### Calculated minimum direct gap and effective electron mass for crystals that contain lanthanum

For 19 crystals that contain lanthanum, minimum direct gap and effective electron mass were computed with mBJ, using VASP, and are collected below. Relaxation of the structures was done separately, with r2SCAN, ahead of these runs. For reference, the mean atomic mass is read off the formula rather than calculated.

```
crystal      structure  minimum direct gap (eV)  mean atomic mass (u)  electron mass (mₑ)
LaTlS2            R-3m                      2.5                   102                 4.8
NaLaZr2O6        I-42m                      4.2                    44                 4.0
KLaHfO4         P4/nmm                      4.3                    60                 3.4
CaLaScO4          I4mm                      3.6                    41                 2.8
LaTa2AlS8           C2                      1.5                    65                 1.4
LaLuMgO4          I4mm                      4.4                    57                 1.4
LaScCdO4          I4mm                      2.3                    51                 1.4
LaLuAl2O6           Pm                      3.9                    46                 1.2
La2ScAlO6        P-6m2                      4.6                    45                 1.2
LaNbO4            Cmmm                      3.3                    49                 1.1
La2Y2Al2O9        P3m1                      3.4                    44                 1.0
LaTaO4           P-4m2                      3.9                    64                 1.0
KLaTi2O6          Pmm2                      3.2                    37                 1.0
LiLaTi2O6        I-42m                      3.0                    34                 1.0
LaAl2Bi5O12         Cm                      3.8                    71                 0.9
LaMgAlO4          I4mm                      4.2                    36                 0.6
KLaGeO4         P4/nmm                      3.5                    45                 0.5
LaTaPb2O6         C2/m                      3.3                    83                 0.4
NaLaPb2O6        I-42m                      0.7                    67                 0.3
```

Across these crystals, minimum direct gap and effective electron mass do not follow each other in any evident way.